Sheets that contain gallium: band gap and mean nearest-neighbour distance

This table contains band gap and mean nearest-neighbour distance of 7 sheets that contain gallium. The values come from PBE+D3(BJ) calculations run in CP2K.

| crystal | band gap (eV) | mean nearest-neighbour distance (Å) |
|---|---|---|
| GaP | 1.16 | 2.2610 |
| GaAs | 0.00 | 2.3682 |
| GaInS2 | 1.97 | 2.4506 |
| GaSb | 0.00 | 2.5688 |
| GaInSe2 | 1.60 | 2.5812 |
| GaTlGe2Te2 | 0.00 | 2.6224 |
| GaInTe2 | 1.30 | 2.7076 |

Separating the 3 crystals that contain indium from the others gives mean band gaps of 1.62 eV and 0.29 eV, respectively. Within this set, mean nearest-neighbour distance does not follow band gap in any clear way.